# Longitudinal speed of sound, minimum direct gap and elastic constant C13 across crystals that contain gallium

This section reports the longitudinal speed of sound, minimum direct gap and elastic constant C13 of 10 crystals that contain gallium. The values were computed at the PBEsol level using GPAW.

| crystal | structure | longitudinal speed of sound (km/s) | minimum direct gap (eV) | C13 (GPa) |
|---|---|---|---|---|
| GaBAs2 | I-42d | 5.980 | 0.9 | 66.5 |
| AgGaS2 | P-4m2 | 4.671 | 0.5 | 65.6 |
| GaCuSe2 | I-42d | 4.479 | 0.1 | 59.2 |
| Al4GaAs5 | I-4 | 5.596 | 1.6 | 54.0 |
| LiGaS2 | R-3m | 5.857 | 1.5 | 26.1 |
| AlGaCdTe4 | I-4 | 3.139 | 1.5 | 25.6 |
| LiGaS2 | P3m1 | 4.756 | 0.5 | 22.9 |
| CsGaF4 | I-4m2 | 2.690 | 5.3 | 12.1 |
| K2GaInSe4 | I-42m | 3.128 | 2.0 | 9.3 |
| Rb2GaInSe4 | I-42m | 2.890 | 1.9 | 8.8 |

The elastic constant C13 ranges from 8.8 GPa for Rb2GaInSe4 to 66.5 GPa for GaBAs2. Crystals with a higher elastic constant C13 tend to have a higher longitudinal speed of sound as well. The tendency does not hold for AgGaS2 and LiGaS2 (R-3m). Of the two, AgGaS2 has the higher elastic constant C13, at 65.6 GPa compared with 26.1 GPa. Its longitudinal speed of sound, however, is lower: 4.671 km/s compared with 5.857 km/s. With elastic constants C13 of 26.1 GPa and 25.6 GPa, LiGaS2 (R-3m) and AlGaCdTe4 are close in elastic constant C13. In longitudinal speed of sound they are far apart, at 5.857 km/s and 3.139 km/s.